Band gaps in crystals of space group I-4m2

Calculations with LDA in VASP 6.6.1 give the band gaps shown here. The set holds 11 crystals of space group I-4m2. Before these calculations, the crystal structures had been relaxed with another method, r2SCAN. The formula fixes the mean atomic mass. It is not an output of the calculations.

```
crystal     band gap (eV)  mean atomic mass (u)
In2AuBiSe2           0.00                132.26
Al3Ga2As5            1.03                 59.50
Sc3Si2N3O4           1.37                 24.75
SiGe5                0.28                 65.21
TiTa2NbC4            0.00                 68.84
ScTaO4               2.60                 48.32
Sc2GeTe4             0.15                 96.13
GeSb2Te2S2           0.00                 90.78
Al3Ga2P5             1.46                 37.53
GeSb2Te4             0.00                118.08
NiCu2Ag              0.00                 73.41
```

The 3 crystals that contain scandium have a mean band gap of 1.37 eV. The others average 0.35 eV. There is a tendency here. Crystals with a larger band gap mostly show a lower mean atomic mass. Take Sc2GeTe4 and TiTa2NbC4. Sc2GeTe4 has the larger band gap, 0.15 eV against 0.00 eV. But its mean atomic mass is higher, 96.13 u against 68.84 u. The same happens with ScTaO4 and Sc3Si2N3O4. Here ScTaO4 has a larger band gap (2.60 eV, compared with 1.37 eV for Sc3Si2N3O4). Its mean atomic mass, however, is higher. The values are 48.32 u for ScTaO4 and 24.75 u for Sc3Si2N3O4.

Keep in mind one limit. These calculations cannot tell whether every crystal here can be made. Some of them exist only on paper.